# Debye temperature and density of crystals that contain titanium

The values in this table are calculated Debye temperature and density for 15 crystals that contain titanium, obtained with PET-OMAD-S as implemented in UPET.

```
crystal      structure  elastic Debye temperature (K)  density (g/cm³)
Sc7Ti            P-6m2                          356.6             3.34
TiNbSi2           Cmmm                          439.7             5.46
TiMoSiGe         P-6m2                          412.9             6.69
HfTiCN              Cm                          624.1             9.74
ZrTi3Si4          Pmmm                          396.6             4.81
Ti4NbN5           R-3m                          784.2             6.18
Ti2Ta2VC5         R-3m                          655.1             9.37
HfTiCN          P4/mmm                          634.4             9.75
TiAlWC           P-6m2                          503.1             8.53
Ti3W3Si4          Amm2                          475.8             9.39
Ti3InN           Pm-3m                          373.2             6.33
TiAl3           I4/mmm                          644.2             3.43
TiZn3       Cu3Au type                          359.4             7.08
Ti5NbAl2C4        P3m1                          692.9             4.79
TiAl2B6           R-3m                         1063.0             3.65
```

Here the Debye temperature shows no consistent relation to the density. The 5 crystals that contain carbon have a mean density of 8.44 g/cm³, the others one of 5.64 g/cm³. ZrTi3Si4 and Ti5NbAl2C4 have nearly the same density, 4.81 g/cm³ and 4.79 g/cm³, but clearly different Debye temperatures, 396.6 K and 692.9 K. The density is highest for HfTiCN (P4/mmm) (9.75 g/cm³) and lowest for Sc7Ti (3.34 g/cm³).